**Calculated maximum atomic spin moments for crystals that contain chromium**

For 11 crystals that contain chromium I calculated the maximum atomic spin moments with revPBE, using SIESTA, and collected the results in the table below. The crystal structures were relaxed beforehand with PBEsol, not with the method used for these values. The mean atomic mass column needs no calculation at all, since the formula fixes it.

```
crystal      structure  mean atomic mass (u)  max. spin moment of an atom (μB)
CrTe         NiAs type                 89.80                             3.722
K2CrAgBr6        Fm-3m                 71.75                             3.095
NaLiCr2F8         Immm                 23.83                             2.770
CrSbO3            P4mm                 44.35                             2.675
Zr5CrN6           Pmmm                 49.35                             2.584
V3CrO8            Cmmm                 27.73                             2.424
Ti2CrAl12Mo     P4/mmm                 35.47                             1.973
TaV2CrC4          C2/m                 47.86                             1.756
VCr5Co4         P4/mmm                 54.67                             1.728
Cr3C2F           P-4m2                 33.17                             1.439
CrWN2            P-6m2                 65.96                             1.144
```

The maximum atomic spin moment ranges from 1.144 μB for CrWN2 up to 3.722 μB for CrTe. For these crystals, knowing the maximum atomic spin moment doesn't tell you much about the mean atomic mass.